# Films with (001) faces: work function and density of states near the Fermi level

All the values in the table below come from calculations, not measurements: AM05 in Quantum ESPRESSO 7.5 was used to work out the work function and density of states near the Fermi level of 7 films with (001) faces. Note for beginners: the structures were not relaxed with the same method. That step was done beforehand with PBEsol.

| crystal | crystal structure | film | work function (eV) | DOS within 0.2 eV of the Fermi level (states/eV per atom) |
|---|---|---|---|---|
| VNiPt(001) | C2/c | 4.3 Å | 4.88 | 0.9 |
| VO2(001) | rutile | 4.2 Å | 4.64 | 0.4 |
| WSi2(001) | I4/mmm | 3.9 Å | 4.44 | 1.1 |
| Ag2Au3(001) | – | 7 Å, Ag at the surface | 4.20 | 0.3 |
| Ta(001) | bcc | 21.3 Å | 3.75 | 1.1 |
| HfN(001) | rock salt | 4.5 Å | 2.96 | 0.5 |
| CsSi(001) | Cmcm | 9.7 Å | 1.77 | 0.7 |

There is no clear link between the work function and the density of states near the Fermi level among these crystals.